The following table gathers 15 crystals that contain copper, together with their mean nearest-neighbour distance and density as calculated at the PBEsol level in GPAW. Only the mean atomic mass stands apart here, as it is obtained from the formula and not from the calculations.

```
crystal	mean nearest-neighbour distance (Å)	density (g/cm³)	mean atomic mass (u)
Cu2HgI4 (P-42m)	2.63	6.10	119
GaCuSeS (P4/mmm)	2.55	6.08	61
CuS (rock salt)	2.41	5.69	48
ZnCu (P4mm)	2.51	8.60	64
Cd2Cu2AsP (P-6m2)	2.52	7.33	76
CuAg2Sn (Pmn2_1)	2.81	9.85	99
Nb2CuRu (P4/mmm)	2.71	9.62	88
CoNiCu2 (P4mm)	2.45	9.31	61
CuAu2Sn3 (P-3m1)	2.71	10.67	136
GaCu6Pb (Pmm2)	2.56	10.06	82
CuAgHgPbS4 (I-4)	2.37	6.34	88
TlCu2Te2 (I4/mmm)	2.78	8.32	117
YCuTeO (P3m1)	2.22	6.01	74
BaCuP (P6_3/mmc)	2.70	5.66	77
La2CuS4 (I4/mmm)	2.53	5.29	67
```

On the whole, the mean atomic mass rises along with the mean nearest-neighbour distance: where the mean nearest-neighbour distance is larger, the mean atomic mass is usually higher too. Contrary to this tendency, GaCuSeS has a larger mean nearest-neighbour distance than CuAgHgPbS4 (2.55 Å against 2.37 Å), while its mean atomic mass is lower (61 u against 88 u). Compare also CoNiCu2 with YCuTeO. Although CoNiCu2 has the larger mean nearest-neighbour distance, 2.45 Å as opposed to 2.22 Å, the mean atomic mass of CoNiCu2 is lower: 61 u against 74 u for YCuTeO.